Computed values of density and volume per atom, crystals of space group R3m

This table holds the calculated density and volume per atom of 9 crystals of space group R3m. The calculations were done in LAMMPS at the rigid-ion Morse level. No calculation is involved in the mean atomic mass. It is fixed by the formula.

```
crystal      density (g/cm³)  volume per atom (Å³)  mean atomic mass (u)
SrCa3Al6O13             2.79                 14.96                    25
Mg2Zn3O5                4.56                 11.83                    32
MgZn7O8                 5.41                 11.71                    38
Zr2SiGeO8               2.23                 25.47                    34
Ca2Zn5O7                4.60                 13.39                    37
Si3GeO8                 2.20                 17.94                    24
MgCo4O5                 4.69                 12.04                    34
Ti2GeSnO8               2.40                 23.94                    35
Ca2Zn3O5                4.17                 14.17                    36
```

Looking at the volume per atom column, the values range from 11.71 Å³ for MgZn7O8 up to 25.47 Å³ for Zr2SiGeO8. The volume per atom and the density tend to move in opposite directions: where the volume per atom is larger, the density is usually lower. Zr2SiGeO8 and Si3GeO8 go against this tendency. With a volume per atom of 25.47 Å³, Zr2SiGeO8 is above Si3GeO8 (17.94 Å³), while the density of Zr2SiGeO8, 2.23 g/cm³, is higher than that of Si3GeO8, 2.20 g/cm³. Density equals mean atomic mass over volume per atom. If the mass is given in u and the volume in Å³, a factor of 1.6605 converts the ratio to g/cm³. The mean volume per atom is 22.45 Å³ for the 3 crystals that contain germanium and 13.02 Å³ for all others.